For 7 crystals that contain tellurium, the band gaps were computed at the PBEsol+SOC level with FLEUR MaX-R8.1. The results are collected in the table. Structural relaxation was carried out in advance with PBEsol. No calculation is required for the mean atomic mass, which is determined by the formula.

```
crystal               band gap (eV)  mean atomic mass (u)
CdTe (rock salt)              0.000                   120
Hg4TeSeS2 (Pmmm)              0.000                   134
Cd4TeSeS2 (Pmmm)              0.000                    90
SnTe (rock salt)              0.197                   123
SrTe (rock salt)              1.289                   108
Na2Te (antifluorite)          1.770                    58
Li2Te (antifluorite)          2.076                    47
```

Where the band gap is larger, the mean atomic mass is, as a rule, lower. This tendency is not followed by SnTe and Cd4TeSeS2. Although SnTe has the larger band gap (0.197 eV against 0.000 eV), its mean atomic mass is higher (123 u against 90 u).